Band gap, mean nearest-neighbour distance and density for a set of crystals of four elements

This table records the band gap, mean nearest-neighbour distance and density calculated for 11 crystals of four elements. VASP was used with HSE06 throughout. The column of mean atomic mass was derived from the formulas alone.

```
crystal,band gap (eV),mean atomic mass (u),mean nearest-neighbour distance (Å),density (g/cm³)
In6SbAsP4 (C222),0.79,84,2.59,5.079
ZnCu2GeS4 (Ama2),1.68,49,2.26,4.330
CuSiBiS (R3m),0.88,83,2.32,5.881
In2Ag2Te3Se (C2),0.96,113,2.71,5.775
K2TaNbO6 (R3m),3.63,45,2.09,5.828
Ba2BiPO6 (Fm-3m),3.91,61,2.03,7.556
Ga2Cu2Te3S (C2),1.47,85,2.43,5.607
Be2Cd3Se4S (I-4m2),2.00,70,2.44,5.081
Nb4Co4Si3Ge (P-43m),1.64,64,2.41,7.308
AlGa2InP4 (Amm2),1.91,51,2.39,3.883
Mg3BeGe4P8 (C2),1.84,39,2.33,3.091
```

- Of the crystals in the table, Ba2BiPO6 had the largest band gap, at 3.91 eV, and In6SbAsP4 the smallest, at 0.79 eV.
- Where the mean atomic mass was higher, the band gap was usually smaller.
- Ba2BiPO6 and Mg3BeGe4P8 went against this. With a mean atomic mass of 61 u, Ba2BiPO6 exceeded Mg3BeGe4P8, at 39 u, yet the band gap of Ba2BiPO6 was 3.91 eV and thus larger than the 1.84 eV of Mg3BeGe4P8.